Calculated bulk modulus, Young's modulus, volume per atom and Debye temperature of crystals of space group Pm-3m

For 11 crystals of space group Pm-3m, I computed the bulk modulus, Young's modulus, volume per atom and Debye temperature with MACE 0.3.16 at the MACE-MPA-0 level, and the results are collected in the following table.

| crystal | bulk modulus (GPa) | Young's modulus (GPa) | volume per atom (Å³) | elastic Debye temperature (K) |
|---|---|---|---|---|
| ZnPb3Se4 | 47 | 56 | 27.7 | 186.3 |
| Li8SeS3 | 36 | 70 | 16.3 | 505.7 |
| CaNi3C | 148 | 112 | 12.4 | 373.9 |
| Sc3BBi | 65 | 120 | 20.5 | 354.3 |
| Zn3CdO4 | 155 | 142 | 11.2 | 413.0 |
| GaFe3N | 175 | 189 | 10.6 | 458.1 |
| Fe3NiN | 207 | 243 | 10.5 | 532.0 |
| Zr3HfN4 | 258 | 323 | 12.1 | 547.9 |
| Hf3TiN4 | 280 | 353 | 11.2 | 504.6 |
| TiNb3C4 | 312 | 473 | 11.1 | 770.4 |
| Ti3NbC4 | 284 | 490 | 10.5 | 901.0 |

The Debye temperature is highest for Ti3NbC4 and lowest for ZnPb3Se4, with values of 901.0 K and 186.3 K. A higher Young's modulus usually goes together with a higher Debye temperature in this table. The tendency does not hold for Zn3CdO4 and Li8SeS3. The Young's modulus is 142 GPa for Zn3CdO4 and 70 GPa for Li8SeS3, so it is higher for Zn3CdO4, whereas the Debye temperature of Zn3CdO4 (413.0 K) is lower than that of Li8SeS3 (505.7 K).